**Computed values: substitution energy and change in volume per atom of magnesium-doped crystals**

UPET 0.3.1 was used with PET-OMat-S to calculate the substitution energy and change in volume per atom of 15 magnesium-doped crystals. The table gives the results.

```
crystal     crystal structure                                                              defect  substitution energy (eV)  change in volume (%)
Si2Sn                    P3m1                                          Mg-doped, cell of 48 atoms                      1.04                   1.3
Si15Ge                   P3m1                                          Mg-doped, cell of 48 atoms                      2.06                   1.3
AlGa2As3                   Cm                                          Mg-doped, cell of 24 atoms                      0.55                   1.3
ZnAl2                   P-3m1  Mg-doped, −3% biaxial strain in the (0001) plane, cell of 27 atoms                      0.01                   1.0
AlF3                ReO3 type                                          Mg-doped, cell of 32 atoms                      3.28                   0.7
TiTa3C4                P4/mmm                                          Mg-doped, cell of 32 atoms                      2.75                   0.5
Ti3TaSi4                 Pmmm                                          Mg-doped, cell of 32 atoms                      1.72                   0.3
Ac4LiHgGe2               R-3m                                          Mg-doped, cell of 32 atoms                      0.97                  -0.1
LiTaO3                    R3c                                          Mg-doped, cell of 40 atoms                     -0.55                  -0.2
Sc7AlN8                  Cmmm                                          Mg-doped, cell of 32 atoms                      3.00                  -0.3
Sc5In2N7                 C2/m                                          Mg-doped, cell of 28 atoms                      2.91                  -0.3
In7Pt3                  Im-3m                                          Mg-doped, cell of 40 atoms                     -0.49                  -0.4
InAuSb2                   R3m                                          Mg-doped, cell of 28 atoms                      0.23                  -0.6
Na2Cd3S4                P-43m                                          Mg-doped, cell of 36 atoms                     -0.26                  -1.2
NaScO2               I4_1/amd                                          Mg-doped, cell of 32 atoms                      3.63                  -1.4
```

Here the change in volume per atom does not follow the substitution energy in any clear pattern.

Defect energies refer to exchange of atoms with the pure elements. The defects are neutral.